We calculated the mean nearest-neighbour distances of 10 crystals that contain germanium with PBE, using CP2K 2026.2. The results are collected in the table. We did not compute the mean atomic mass. It was obtained from the chemical formula.

```
crystal               mean nearest-neighbour distance (Å)  mean atomic mass (u)
GeSnTe2 (R-3m)                                       3.09                111.63
Ge2SnTe2Se (Imm2)                                    2.84                 99.69
GePb (zinc blende)                                   2.80                139.91
GeSb2Te2Se2 (Imm2)                                   2.73                104.18
ZrTiSi2Ge2 (C2)                                      2.66                 56.75
AuRhGe2 (Pmn2_1)                                     2.52                111.28
Ti2TaNiPd2Ge3 (Amm2)                                 2.52                 85.12
SiGe (P-6m2)                                         2.40                 50.36
Si5Ge4C (R3m)                                        2.27                 44.30
Ge2SnS5O (P1)                                        2.13                 48.92
```

GeSnTe2 came out with the largest mean nearest-neighbour distance, 3.09 Å, while Ge2SnS5O had the smallest mean nearest-neighbour distance, 2.13 Å. As a tendency, a higher mean atomic mass went with a larger mean nearest-neighbour distance in this table. Comparing AuRhGe2 with Ge2SnTe2Se gave an exception. AuRhGe2 had a higher mean atomic mass, 111.28 u against 99.69 u, and still a mean nearest-neighbour distance that was smaller, 2.52 Å against 2.84 Å.